Formation energy, volume per atom and density of crystals of three elements from calculation

We calculated the formation energy, volume per atom and density of 9 crystals of three elements with PET-OMAD-S, using UPET 0.3.1, and collect the results in the table below.

| crystal | structure | formation energy (eV/atom) | volume per atom (Å³) | density (g/cm³) |
|---|---|---|---|---|
| K4I3Cl | Pm-3m | −1.654 | 40.3 | 2.9 |
| MgHgTe2 | P6_3mc | −0.471 | 34.0 | 5.9 |
| AgAsS | Pnma | −0.054 | 22.8 | 5.2 |
| Hf3Sb2S3 | P-62m | −1.025 | 22.2 | 8.2 |
| CuSnP2 | I-42d | −0.010 | 20.7 | 4.9 |
| Cu3AuSn4 | C2/m | −0.101 | 19.3 | 9.3 |
| TaAlRu2 | P4/mmm | −0.660 | 14.3 | 11.9 |
| Si3GeC2 | I-4m2 | 0.115 | 13.2 | 3.8 |
| TaRu3C4 | Cmmm | 0.489 | 10.0 | 11.1 |

Among the crystals considered, K4I3Cl has the largest volume per atom (40.3 Å³), whereas TaRu3C4 has the smallest volume per atom (10.0 Å³). The formation energy and the volume per atom are inversely correlated: where the formation energy is higher, the volume per atom is usually smaller. Comparing AgAsS and TaAlRu2 shows a deviation from this behaviour, since AgAsS combines a higher formation energy (−0.054 eV/atom against −0.660 eV/atom) with a volume per atom that is larger (22.8 Å³ against 14.3 Å³).